Crystals that contain carbon: minimum direct gap and mean nearest-neighbour distance

In this example, 10 crystals that contain carbon are compared. Their minimum direct gap and mean nearest-neighbour distance were calculated with PBEsol, using VASP 6.6.1.

| crystal | structure | minimum direct gap (eV) | mean nearest-neighbour distance (Å) |
|---|---|---|---|
| La3CI5 | P-1 | 0.3 | 2.771 |
| Al4CSN2 | I-42m | 0.9 | 1.976 |
| CaCN2 | I-42d | 3.6 | 1.503 |
| SrLi4CS | P-6m2 | 0.9 | 2.257 |
| SnCO4 | P2_1 | 1.9 | 1.587 |
| Cs2LiIrC6N6 | Fm-3m | 5.6 | 1.616 |
| BiCN2F | Cmcm | 1.5 | 1.683 |
| GeC | R3m | 3.2 | 1.974 |
| Si5CN8 | I-4 | 2.5 | 1.646 |
| SnC3O8 | C2 | 2.9 | 1.426 |

For La3CI5, the mean nearest-neighbour distance is largest in the table, at 2.771 Å. For SnC3O8, it is smallest, at 1.426 Å. A larger minimum direct gap mostly goes with a smaller mean nearest-neighbour distance in this table, but not in every case. An exception to this tendency is formed by Cs2LiIrC6N6 and SnC3O8. The minimum direct gap of Cs2LiIrC6N6 is larger (5.6 eV against 2.9 eV), yet its mean nearest-neighbour distance (1.616 Å) is larger than that of SnC3O8 (1.426 Å).